### Calculated degree of spin polarisation near the Fermi level and Fermi velocity for crystals of two elements

We calculated the degree of spin polarisation near the Fermi level and Fermi velocity of 8 crystals of two elements with revPBE, using GPAW. The results are listed below. All structures had been relaxed beforehand with PBEsol. Mean atomic masses need no calculation of the kind above. They are read off the chemical formula.

\begin{tabular}{lrrrr}
\hline
crystal & structure & mean atomic mass (u) & degree of spin polarisation (\%) & mean Fermi velocity (×10⁵ m/s) \\
\hline
Ni3Pd & P-6m2 & 70.6 & 80.9 & 1.979 \\
FeSi & zinc blende & 42.0 & 69.9 & 1.988 \\
NiPd & P-3m1 & 82.6 & 74.7 & 2.092 \\
Ru3Si & Fm-3m & 82.8 & 8.1 & 2.429 \\
FeCo3 & P4/mmm & 58.2 & 60.4 & 3.234 \\
FeW3 & R-3m & 151.8 & 30.9 & 4.578 \\
IrRu & Cmmm & 146.6 & 23.8 & 4.818 \\
MnPd & P4/mmm & 80.7 & 38.1 & 5.698 \\
\hline
\end{tabular}

Of all entries, Ni3Pd has the highest degree of spin polarisation near the Fermi level (80.9 %) and Ru3Si the lowest degree of spin polarisation near the Fermi level (8.1 %). Compared pair by pair, the crystal whose Fermi velocity is higher usually has the lower degree of spin polarisation near the Fermi level. The tendency does not hold for MnPd and Ru3Si. Although MnPd has a higher Fermi velocity (5.698 ×10⁵ m/s against 2.429 ×10⁵ m/s), its degree of spin polarisation near the Fermi level of 38.1 % is higher than the 8.1 % of Ru3Si. The mean degree of spin polarisation near the Fermi level is 64.6 % among the 3 crystals that contain palladium and 38.6 % among the rest.